Maximum shift of a host atom and defect formation energy of nitrogen interstitials

Below are the maximum shift of a host atom and defect formation energy for 17 nitrogen interstitials. All values come from MACE-MPA-0 calculations that I ran in MACE.

| crystal | crystal structure | defect | max. shift of a host atom (Å) | defect formation energy (eV) |
|---|---|---|---|---|
| Si3N4 | P6_3/m | N interstitial, cell of 29 atoms | 0.56 | 6.92 |
| Si2GeN4 | P2_1/m | N interstitial, cell of 29 atoms | 0.20 | 4.44 |
| AlN | wurtzite | N interstitial, −0.5% biaxial strain in the (0001) plane, cell of 37 atoms | 0.75 | 3.99 |
| TaC | rock salt | N interstitial, cell of 33 atoms | 0.31 | 2.86 |
| ZrTaC2 | R-3m | N interstitial, cell of 29 atoms | 0.30 | 2.58 |
| HfSi5N8 | I-4 | N interstitial, cell of 29 atoms | 0.90 | 2.12 |
| Sc2GaIn2N5 | R3m | N interstitial, cell of 31 atoms | 0.63 | 2.10 |
| In3Cu8Sn | R3m | N interstitial, cell of 37 atoms | 0.39 | 1.68 |
| Pd | fcc | N interstitial, cell of 28 atoms | 0.06 | 1.40 |
| NbSi2 | P6_422 | N interstitial, cell of 28 atoms | 0.27 | 1.26 |
| Mo | bcc | N interstitial, cell of 33 atoms | 0.31 | 0.66 |
| AlRu | CsCl type | N interstitial, cell of 33 atoms | 0.34 | 0.60 |
| Al2PN | R3m | N interstitial, +0.75% biaxial strain in the (0001) plane, cell of 29 atoms | 1.12 | 0.52 |
| LiYAgP2 | Pmmm | N interstitial, cell of 31 atoms | 0.51 | 0.44 |
| TiSi | Cmmm | N interstitial, cell of 33 atoms | 0.41 | -0.74 |
| Hf2CO | R-3m | N interstitial, cell of 29 atoms | 2.00 | -1.37 |
| TaAl | P4/mmm | N interstitial, cell of 33 atoms | 0.11 | -1.37 |

Knowing the defect formation energy of a crystal in this set tells me little about its maximum shift of a host atom. I find the largest maximum shift of a host atom for the N interstitial in Hf2CO, 2.00 Å, and the smallest maximum shift of a host atom for the N interstitial in Pd, 0.06 Å. The defects are neutral, and their energies are for atoms exchanged with the pure elements.